Maximum gap near the Fermi level, substitution energy and maximum atomic spin moment of point defects in crystals that contain oxygen from calculation

Below are 9 point defects in crystals that contain oxygen. For each one, GPAW calculations at the PBE level give the maximum gap near the Fermi level, substitution energy and maximum atomic spin moment shown.

```json
[
  {"crystal": "ZrHfO4", "crystal structure": "Pban", "defect": "Y-doped, cell of 24 atoms", "max. gap near the Fermi level (eV)": 4.18, "substitution energy (eV)": 2.16, "max. spin moment of an atom (μB)": 0.05},
  {"crystal": "Si2GeO6", "crystal structure": "C2", "defect": "Al-doped, cell of 36 atoms", "max. gap near the Fermi level (eV)": 4.45, "substitution energy (eV)": -1.22, "max. spin moment of an atom (μB)": 0.09},
  {"crystal": "BaSrO2", "crystal structure": "P4/mmm", "defect": "Cs-doped, cell of 32 atoms", "max. gap near the Fermi level (eV)": 2.25, "substitution energy (eV)": 4.10, "max. spin moment of an atom (μB)": 0.09},
  {"crystal": "TaNbB2O8", "crystal structure": "I-4m2", "defect": "W-doped, cell of 48 atoms", "max. gap near the Fermi level (eV)": 2.29, "substitution energy (eV)": 3.70, "max. spin moment of an atom (μB)": 0.60},
  {"crystal": "ZnWO4", "crystal structure": "P2/c", "defect": "Cu-doped, cell of 24 atoms", "max. gap near the Fermi level (eV)": 1.61, "substitution energy (eV)": 2.30, "max. spin moment of an atom (μB)": 0.62},
  {"crystal": "K2BiSbO6", "crystal structure": "R3", "defect": "Ru-doped, cell of 40 atoms", "max. gap near the Fermi level (eV)": 0.71, "substitution energy (eV)": 2.01, "max. spin moment of an atom (μB)": 0.64},
  {"crystal": "TaNbO5", "crystal structure": "Cm", "defect": "Mo-doped, cell of 28 atoms", "max. gap near the Fermi level (eV)": 1.43, "substitution energy (eV)": 3.08, "max. spin moment of an atom (μB)": 0.76},
  {"crystal": "Ta2O5", "crystal structure": "Cmmm", "defect": "Mo-doped, cell of 28 atoms", "max. gap near the Fermi level (eV)": 1.41, "substitution energy (eV)": 3.54, "max. spin moment of an atom (μB)": 0.77},
  {"crystal": "BaTiO3", "crystal structure": "Amm2", "defect": "V-doped, cell of 30 atoms", "max. gap near the Fermi level (eV)": 1.44, "substitution energy (eV)": 2.51, "max. spin moment of an atom (μB)": 0.83}
]
```

V-doped BaTiO3 has the largest maximum atomic spin moment in the table, 0.83 μB, and Y-doped ZrHfO4 has the smallest, 0.05 μB. In general, a larger maximum gap near the Fermi level goes with a smaller maximum atomic spin moment in this table. V-doped BaTiO3 and Ru-doped K2BiSbO6 go against the tendency. The maximum gap near the Fermi level of V-doped BaTiO3 is larger (1.44 eV, compared with 0.71 eV), and still its maximum atomic spin moment is larger: 0.83 μB compared with 0.64 μB. Averaged over the 3 crystals that contain tantalum, the maximum atomic spin moment comes to 0.71 μB. The other crystals give a mean of 0.39 μB.

For the defect energies, we use neutral defects and exchange atoms with the pure elements.